## Calculated formation energy and volume per atom of crystals of space group R3

Table entries give the formation energy and volume per atom for 8 crystals of space group R3. These values come from TPSS calculations carried out in VASP 6.6.1.

| crystal | formation energy (eV/atom) | volume per atom (Å³) |
|---|---|---|
| Sc2GaInO6 | -2.66 | 11.6 |
| Hf3Si3N8 | -1.19 | 11.7 |
| Zr3Si3N8 | -1.14 | 11.9 |
| AlB5N6 | -1.08 | 6.7 |
| Al4Pt3Rh | -0.99 | 14.5 |
| Al4CuPt3 | -0.84 | 14.4 |
| NbV3W2C3 | -0.39 | 11.9 |
| AlIn5N6 | -0.14 | 14.9 |

Where the volume per atom is larger, the formation energy is mostly higher too. Hf3Si3N8 and AlB5N6 run against this tendency. Hf3Si3N8 has the larger volume per atom (11.7 Å³ against 6.7 Å³), yet its formation energy is lower (-1.19 eV/atom against -1.08 eV/atom). The formation energy ranges from -2.66 eV/atom for Sc2GaInO6 to -0.14 eV/atom for AlIn5N6.